## Data memo: elastic constant C33, elastic constant C12 and maximum zone-centre phonon frequency without LO shift of crystals of space group R-3m

Scope: 9 crystals of space group R-3m. Quantities: elastic constant C33, elastic constant C12 and maximum zone-centre phonon frequency without LO shift. Method: PET-OMat-S, run in UPET.

```
crystal     C33 (GPa)  C12 (GPa)  max. phonon at Γ, no LO shift (cm⁻¹)
K3NaCuCl6          26      14.41                                 204.1
Li2Mg4NiPt        123      41.65                                 368.2
ZnSnSe2            85      48.02                                 150.1
Al4CdPt           119      69.15                                 279.5
Zr5CN4            382     135.38                                 569.7
Zr3V2CN4          415     150.18                                 607.1
Fe4Ni3            335     156.90                                 303.0
Ni3Au             276     157.94                                 273.1
RuMoN2            432     330.37                                 487.1
```

Sorting by maximum zone-centre phonon frequency without LO shift shows a tendency: a higher maximum zone-centre phonon frequency without LO shift is usually paired with a higher elastic constant C33. The tendency does not hold for K3NaCuCl6 and ZnSnSe2. Although K3NaCuCl6 has the higher maximum zone-centre phonon frequency without LO shift, 204.1 cm⁻¹ against 150.1 cm⁻¹, its elastic constant C33 of 26 GPa is lower than the 85 GPa of ZnSnSe2. The elastic constant C33 ranges from 26 GPa for K3NaCuCl6 to 432 GPa for RuMoN2.

Calculations of this kind say nothing about whether each crystal can be made, and some of these crystals exist only on paper.